The table below gives the change in volume per atom and distance to the site's neighbours of 14 point defects in crystals that contain sulfur, all calculated with MACE-MPA-0+D3(BJ) in MACE.

```
crystal,crystal structure,defect,change in volume (%),mean distance to neighbours (Å)
W4SeS7,P3m1,"Sb-doped, cell of 48 atoms",0.143,2.7599
W2SeS3,Cm,"As-doped, cell of 36 atoms",0.332,2.5276
SnS2,CdI2 type,"Bi-doped, −2.4% biaxial strain in the (0001) plane, cell of 27 atoms",1.002,2.7108
MgCd3Se2S2,P3m1,"Cu-doped, cell of 32 atoms",-1.304,2.4197
In4Te2SeS,P3m1,"Br-doped, cell of 32 atoms",0.101,2.8291
ZrTiSe2S2,P3m1,12.5% As,-0.785,2.6019
Bi2S3,R-3m,8.33% Sb,1.919,2.9941
Sn2SeS3,C2/m,16.7% As,1.864,2.7066
HfS2,CdI2 type,"Br-doped, −3% biaxial strain in the (0001) plane, cell of 27 atoms",1.896,2.7491
Sb2Te2S,R3m,12.5% As,-1.171,2.7360
BiSBr,Pnma,"Se-doped, cell of 24 atoms",-1.379,2.8700
Sn4Se5S3,Cm,25% Bi,1.613,2.8453
ZnS,zinc blende,"In-doped, cell of 32 atoms",1.358,2.4739
WMo3Se5S3,P3m1,"Cl-doped, cell of 36 atoms",1.171,2.5224
```

Sorting the crystals by distance to the site's neighbours leaves the change in volume per atom without any clear pattern. The 3 crystals that contain tin have a mean change in volume per atom of 1.493 %, against 0.207 % for the others.